Results for arsenic-doped crystals that contain silicon: substitution energy and distance to the site's neighbours

The table lists substitution energy and distance to the site's neighbours for 9 arsenic-doped crystals that contain silicon, calculated with PET-MAD-S 1.6 in UPET 0.3.1.

<table>
<tr><th>crystal</th><th>crystal structure</th><th>defect</th><th>substitution energy (eV)</th><th>mean distance to neighbours (Å)</th></tr>
<tr><td>Y5Si3</td><td>P6_3/mcm</td><td>As-doped, cell of 32 atoms</td><td>−1.43</td><td>3.2304</td></tr>
<tr><td>HfPtSi2</td><td>Pmn2_1</td><td>As-doped, cell of 32 atoms</td><td>0.90</td><td>2.8675</td></tr>
<tr><td>Si5GeSn2</td><td>R3m</td><td>As-doped, cell of 48 atoms</td><td>0.19</td><td>2.5790</td></tr>
<tr><td>SiGe7</td><td>R3</td><td>As-doped, cell of 32 atoms</td><td>−0.16</td><td>2.5349</td></tr>
<tr><td>LaCuSi</td><td>P6_3/mmc</td><td>As-doped, cell of 24 atoms</td><td>−1.41</td><td>2.5260</td></tr>
<tr><td>SiSn</td><td>Ama2</td><td>As-doped, cell of 32 atoms</td><td>−0.59</td><td>2.5041</td></tr>
<tr><td>Si3Ge2SnC2</td><td>Pmm2</td><td>As-doped, +3% biaxial strain in the (001) plane, cell of 32 atoms</td><td>−0.25</td><td>2.4872</td></tr>
<tr><td>Si3Ge</td><td>R-3</td><td>As-doped, cell of 32 atoms</td><td>−0.10</td><td>2.4757</td></tr>
<tr><td>Si2Ge</td><td>P-3m1</td><td>As-doped, cell of 24 atoms</td><td>0.25</td><td>2.4534</td></tr>
</table>

As-doped Y5Si3 has the largest distance to the site's neighbours, at 3.2304 Å. As-doped Si2Ge has the smallest, at 2.4534 Å. Distance to the site's neighbours and substitution energy show no consistent connection in these data. Defect energies are for neutral defects, with atoms exchanged against the pure elements.